# Computed work function and density of states near the Fermi level across films with (010) faces that contain germanium

None of the values below were measured. The work function and density of states near the Fermi level of these 12 films with (010) faces that contain germanium were calculated with LDA in VASP. The atoms sit where a prior relaxation with PBE placed them.

```json
[
  {"crystal": "ScGe(010)", "crystal structure": "Cmcm", "film": "5.1 Å", "work function (eV)": 3.2, "DOS within 0.2 eV of the Fermi level (states/eV per atom)": 0.855},
  {"crystal": "W3Si5Ge(010)", "crystal structure": "Fmm2", "film": "6.9 Å", "work function (eV)": 4.6, "DOS within 0.2 eV of the Fermi level (states/eV per atom)": 0.717},
  {"crystal": "WSiGe(010)", "crystal structure": "Pmmn", "film": "8.1 Å", "work function (eV)": 4.7, "DOS within 0.2 eV of the Fermi level (states/eV per atom)": 0.718},
  {"crystal": "W2SiGe3(010)", "crystal structure": "Amm2", "film": "9.4 Å", "work function (eV)": 4.7, "DOS within 0.2 eV of the Fermi level (states/eV per atom)": 0.584},
  {"crystal": "TiGe2(010)", "crystal structure": "Fddd", "film": "10.8 Å", "work function (eV)": 4.8, "DOS within 0.2 eV of the Fermi level (states/eV per atom)": 0.558},
  {"crystal": "MoSiGe(010)", "crystal structure": "P2_1/m", "film": "6.8 Å", "work function (eV)": 4.8, "DOS within 0.2 eV of the Fermi level (states/eV per atom)": 0.382},
  {"crystal": "Ni2SiGe(010)", "crystal structure": "P2_1/m", "film": "6.8 Å", "work function (eV)": 4.9, "DOS within 0.2 eV of the Fermi level (states/eV per atom)": 0.444},
  {"crystal": "CoCuSiGe(010)", "crystal structure": "Pmn2_1", "film": "16.9 Å", "work function (eV)": 5.0, "DOS within 0.2 eV of the Fermi level (states/eV per atom)": 0.484},
  {"crystal": "PdPtSiGe(010)", "crystal structure": "Pmc2_1", "film": "18.5 Å", "work function (eV)": 5.0, "DOS within 0.2 eV of the Fermi level (states/eV per atom)": 0.403},
  {"crystal": "NiPtSiGe(010)", "crystal structure": "Pmc2_1", "film": "18.0 Å", "work function (eV)": 5.0, "DOS within 0.2 eV of the Fermi level (states/eV per atom)": 0.410},
  {"crystal": "PtIrGe2(010)", "crystal structure": "Pmc2_1", "film": "18.8 Å", "work function (eV)": 5.1, "DOS within 0.2 eV of the Fermi level (states/eV per atom)": 0.205},
  {"crystal": "Cu2GeSe3(010)", "crystal structure": "Imm2", "film": "5.9 Å", "work function (eV)": 5.2, "DOS within 0.2 eV of the Fermi level (states/eV per atom)": 0.268}
]
```

Where the work function is larger, the density of states near the Fermi level is mostly lower. Not every pair fits. With a work function of 5.0 eV, CoCuSiGe(010) is ahead of MoSiGe(010) at 4.8 eV, but its density of states near the Fermi level of 0.484 states/eV per atom is higher than the 0.382 states/eV per atom of MoSiGe(010). Split the table in two. The 3 crystals that contain tungsten average 0.673 states/eV per atom in density of states near the Fermi level, the remainder 0.445 states/eV per atom.